### Calculated lattice parameter a, band gap and density for crystals with the cubic perovskite structure

Using PBEsol+D3(BJ) in VASP 6.6.1, we calculated the lattice parameter a, band gap and density of 6 crystals with the cubic perovskite structure, which the table below summarizes.

```
crystal  a (Å)  band gap (eV)  density (g/cm³)
LaAlO3   3.746          3.462            6.758
CsCdF3   4.439          3.225            5.740
SrSnO3   4.044          1.526            6.384
AlSbO3   3.693          1.068            6.487
CsPbI3   6.140          0.999            5.170
CsSnI3   6.021          0.000            4.812
```

A larger lattice parameter a is, in most cases, accompanied by a lower density. LaAlO3 departs from this trend. Its lattice parameter a is larger than that of AlSbO3 (3.746 Å against 3.693 Å), yet its density is higher (6.758 g/cm³ against 6.487 g/cm³).

Band gaps calculated with PBEsol+D3(BJ) are usually smaller than measured ones.